**Calculated transverse speed of sound, Poisson's ratio, shear modulus and mean nearest-neighbour distance for crystals of three elements**

This table lists the transverse speed of sound, Poisson's ratio, shear modulus and mean nearest-neighbour distance of 7 crystals of three elements, as calculated with HSE06 in the unnamed code.

```
crystal          transverse speed of sound (km/s)  Poisson's ratio  shear modulus (GPa)  mean nearest-neighbour distance (Å)
Al10WMo (P321)                                4.7            0.179                  110                               2.7324
VWB4 (Pmma)                                   4.6            0.252                  197                               1.9239
CoPtBr6 (R-3)                                 1.7            0.262                   18                               2.5045
KInSe2 (R-3m)                                 2.1            0.279                   21                               2.9156
Nb2PtSi2 (Immm)                               3.5            0.279                  117                               2.4724
BaSrO2 (P-6m2)                                2.5            0.300                   37                               2.6313
ScWO4 (Cmmm)                                  3.8            0.308                  100                               1.9647
```

Shear modulus ranges from 18 GPa for CoPtBr6 to 197 GPa for VWB4. Where the transverse speed of sound is higher, the shear modulus tends to be higher too. Against the tendency, Al10WMo has a higher transverse speed of sound than VWB4 (4.7 km/s against 4.6 km/s) and still a shear modulus that is lower, 110 GPa against 197 GPa. Shear modulus averages 136 GPa among the 3 crystals that contain tungsten and 48 GPa among the others.